## Maximum shift of a host atom and maximum atomic spin moment for a set of point defects in crystals that contain vanadium

The unnamed code was used to compute the maximum shift of a host atom and maximum atomic spin moment of 13 point defects in crystals that contain vanadium with PBEsol. The table collects the results.

| crystal | crystal structure | defect | max. shift of a host atom (Å) | max. spin moment of an atom (μB) |
|---|---|---|---|---|
| ZrVF6 | Fm-3m | Zr-on-V antisite, cell of 32 atoms | 0.1 | 2.05 |
| ZrVSe4 | Pc | V interstitial, cell of 25 atoms | 0.4 | 1.76 |
| NbV2Te6 | C2/m | Te interstitial, cell of 28 atoms | 3.0 | 1.73 |
| VClO | – | O vacancy, sheet, cell of 23 atoms | 0.1 | 1.53 |
| Nb4VS8 | P6_3/mmc | S interstitial, cell of 27 atoms | 0.3 | 1.39 |
| NbV3O8 | Cmmm | O interstitial, cell of 25 atoms | 0.5 | 0.95 |
| Hf2TiVO8 | P2/m | V-on-Hf antisite, cell of 24 atoms | 0.1 | 0.82 |
| V2MnFe | P4/mmm | Mn vacancy, cell of 31 atoms | 0.1 | 0.70 |
| VSeO4 | P2_1/c | O vacancy (next to 1 Se and 2 V), cell of 47 atoms | 0.2 | 0.67 |
| Rb4VGaF12 | P-3m1 | Rb interstitial, cell of 37 atoms | 1.3 | 0.57 |
| TaVAl2O8 | Cm | Al vacancy (site 1 of 2), cell of 35 atoms | 0.3 | 0.49 |
| NbVO5 | Cc | Cu interstitial, cell of 29 atoms | 0.2 | 0.42 |
| V2CuO6 | P-1 | O vacancy (site 3 of 3), cell of 35 atoms | 0.6 | 0.37 |

Knowing the maximum shift of a host atom of a crystal in this table tells you little about its maximum atomic spin moment.